### Data set: formation energy and mean nearest-neighbour distance of crystals of space group I4/m

UPET was used with PET-OMat-S to calculate the formation energy and mean nearest-neighbour distance of the 11 crystals of space group I4/m tabulated below. The column giving mean atomic mass is obtained from each formula and is not an outcome of the calculations.

| crystal | mean atomic mass (u) | formation energy (eV/atom) | mean nearest-neighbour distance (Å) |
|---|---|---|---|
| Li6NCl3 | 16.2 | −1.32 | 2.087 |
| Li6Br3N | 29.5 | −1.17 | 2.149 |
| Ta4N5 | 88.2 | −1.14 | 2.123 |
| Nb4N5 | 49.1 | −1.00 | 2.136 |
| Li6I3N | 43.6 | −0.97 | 2.237 |
| V5S4 | 42.6 | −0.91 | 2.350 |
| Nb5Te4 | 108.3 | −0.37 | 2.853 |
| Ga2Te5 | 111.1 | −0.25 | 2.735 |
| Al4W | 58.4 | −0.14 | 2.670 |
| Ag4TeSe5 | 95.4 | −0.04 | 2.726 |
| Cu4Mo | 70.0 | 0.31 | 2.561 |

- Across the set, formation energy ranges from −1.32 eV/atom for Li6NCl3 to 0.31 eV/atom for Cu4Mo.
- Sorting the table by formation energy shows that the mean nearest-neighbour distance is mostly larger where the formation energy is higher, though not in every case.
- Cu4Mo and Nb5Te4 go against this tendency. The formation energy of Cu4Mo is higher (0.31 eV/atom compared with −0.37 eV/atom), but its mean nearest-neighbour distance, at 2.561 Å, is smaller than the 2.853 Å of Nb5Te4.